Below are the band gap, surface energy and ionisation energy of 11 films that contain strontium. They were calculated with VASP 6.6.1, using PBEsol.

| crystal | crystal structure | film | band gap (eV) | surface energy (J/m²) | ionisation energy (eV) |
|---|---|---|---|---|---|
| SrCaF4(101) | P4/mmm | 9.7 Å | 6.480 | 0.38 | 7.8 |
| BaSrCl4(101) | P4/mmm | 8.2 Å | 5.181 | 0.19 | 7.1 |
| SrSb2O6(10-11) | P-31m | 3.5 Å | 1.909 | 0.92 | 6.5 |
| SrCdF4(11-20) | R-3m | 5.9 Å | 3.874 | 0.55 | 6.5 |
| Sr2SnO4(110) | Cmce | 13.0 Å | 2.378 | 1.16 | 5.3 |
| Sr2LiReO6(100) | I4/m | 5.5 Å | 1.111 | 1.01 | 5.1 |
| SrTe(110) | rock salt | 7.0 Å | 0.967 | 0.69 | 3.8 |
| SrSiN2(010) | P2_1/c | 10.9 Å | 2.099 | 1.62 | 3.7 |
| SrO(001) | rock salt | 15.4 Å | 2.588 | 0.57 | 3.6 |
| Sr3AlN3(0001) | P6_3/m | 5.3 Å | 0.750 | 0.57 | 3.3 |
| SrYCoO4(100) | I4mm | 3.7 Å | 0.194 | 0.97 | 3.2 |

Of all entries, the band gap of SrCaF4(101) was largest (6.480 eV), and that of SrYCoO4(100) was smallest (0.194 eV). A higher ionisation energy generally went together with a larger band gap.

SrSb2O6(10-11) and SrO(001) did not follow this tendency. SrSb2O6(10-11) had the higher ionisation energy of the two (6.5 eV against 3.6 eV), but its band gap of 1.909 eV was smaller than the 2.588 eV of SrO(001). Another exception was found for Sr2LiReO6(100) and SrSiN2(010). The ionisation energy of Sr2LiReO6(100), 5.1 eV, was higher than that of SrSiN2(010), 3.7 eV, but the band gap of Sr2LiReO6(100), 1.111 eV, was smaller than that of SrSiN2(010), 2.099 eV.